The table below lists the minimum optical phonon frequency and elastic constant C44 of 14 crystals of three elements, calculated with PET-OMat-S+D3(BJ) in UPET.

```
crystal           min. optical phonon at Γ (cm⁻¹)  C44 (GPa)
TaGaC2 (P6_3mc)                             49.65         36
GaInS2 (P-3m1)                              21.97          9
Mg2PI (R3m)                                 46.76          4
GaInSe2 (P6_3mc)                            18.11          9
ScInN2 (P-4m2)                             154.98         56
VInC2 (P6_3mc)                              47.37         23
GaInAs2 (P3m1)                              40.08         25
HgPbTe2 (R3m)                               20.82          5
Sc2SeS2 (P-3m1)                            -29.54          2
Ga8Se5S3 (P3m1)                             14.14         10
Mg2BrCl3 (P3m1)                             31.79          8
TiSi5N8 (I-4)                              129.51        151
Ga3InSb4 (P-4m2)                            36.94         34
ScInSe3 (P3m1)                              28.06         12
```

- As a general tendency, a higher elastic constant C44 goes with a higher minimum optical phonon frequency in this table.
- Compare Ga8Se5S3 with Mg2PI. The elastic constant C44 of Ga8Se5S3 is higher (10 GPa against 4 GPa), yet its minimum optical phonon frequency (14.14 cm⁻¹) is lower than that of Mg2PI (46.76 cm⁻¹).
- The highest elastic constant C44 in the table belongs to TiSi5N8 (151 GPa), the lowest to Sc2SeS2 (2 GPa).

In the table below, a negative phonon frequency stands for an imaginary one, and its presence indicates that the structure is unstable as given.